**Table of minimum direct gaps for crystals that contain aluminium**

Here 8 crystals that contain aluminium are listed with minimum direct gaps. These values were calculated in Quantum ESPRESSO 7.5 with LDA. The crystal structures had been relaxed beforehand with PBE+D3(BJ). Mean atomic masses come from the chemical formula alone.

```
crystal	minimum direct gap (eV)	mean atomic mass (u)
AlB5As6 (Amm2)	0.66	44
AlB3As4 (Imm2)	0.69	45
AlB3P4 (Imm2)	0.83	23
AlCuBr2Cl2 (Cm)	1.45	54
MgAl2S4 (R-3m)	1.97	30
MgAl2Se2S2 (R-3m)	2.07	43
AlB3N4 (Pmm2)	2.71	14
AlH3O3 (P2_1/c)	5.40	11
```

At 5.40 eV, AlH3O3 has the largest minimum direct gap in the table. At the other end stands AlB5As6, with 0.66 eV. Crystals with a higher mean atomic mass mostly have a smaller minimum direct gap. The rule has exceptions. Compare AlCuBr2Cl2 with AlB5As6. The mean atomic mass of AlCuBr2Cl2 is higher: 54 u against 44 u. The minimum direct gap of AlCuBr2Cl2 is larger: 1.45 eV against 0.66 eV. The mean minimum direct gap is 1.22 eV for crystals that contain boron. There are 4 of them. The remaining crystals average 2.72 eV.